Table of films with (100) faces with band gap, ionisation energy and electron affinity

Below are 9 films with (100) faces. The columns give their band gap, ionisation energy and electron affinity. These values come from HSE06 calculations in the unnamed plane-wave code. The geometry of each crystal was first relaxed with r2SCAN.

| crystal | crystal structure | film | band gap (eV) | ionisation energy (eV) | electron affinity (eV) |
|---|---|---|---|---|---|
| Ba2Sr2P2O(100) | I4/mmm | 12.1 Å | 0.35 | 2.43 | 2.084 |
| KLaTiO4(100) | P4/nmm | 5.7 Å | 3.85 | 5.08 | 1.230 |
| FeAsSe(100) | P2_1/c | 10.7 Å | 1.01 | 5.42 | 4.417 |
| CuSbS2(100) | Pnma | 12.0 Å | 0.94 | 5.63 | 4.690 |
| Cu2GeS3(100) | Imm2 | 9.4 Å | 1.00 | 5.81 | 4.808 |
| Ag2S3(100) | Fdd2 | 12.0 Å | 1.95 | 6.06 | 4.110 |
| MgGa2SiN4(100) | I-42m | 4.5 Å | 0.30 | 6.16 | 5.855 |
| Li2MgZrO4(100) | I-4m2 | 4.2 Å | 5.08 | 6.26 | 1.179 |
| ZrTiO4(100) | Pmma | 9.7 Å | 3.79 | 7.41 | 3.618 |

The largest electron affinity belongs to MgGa2SiN4(100), with 5.855 eV. The smallest belongs to Li2MgZrO4(100), with 1.179 eV. The band gap mostly falls as the electron affinity grows. A few crystals may break this pattern.

An exception: FeAsSe(100) has an electron affinity of 4.417 eV, above the 2.084 eV of Ba2Sr2P2O(100). Its band gap, 1.01 eV, is larger than the 0.35 eV of Ba2Sr2P2O(100). Consider the 4 crystals that contain oxygen. On average their electron affinity is 2.028 eV. The other crystals average 4.776 eV.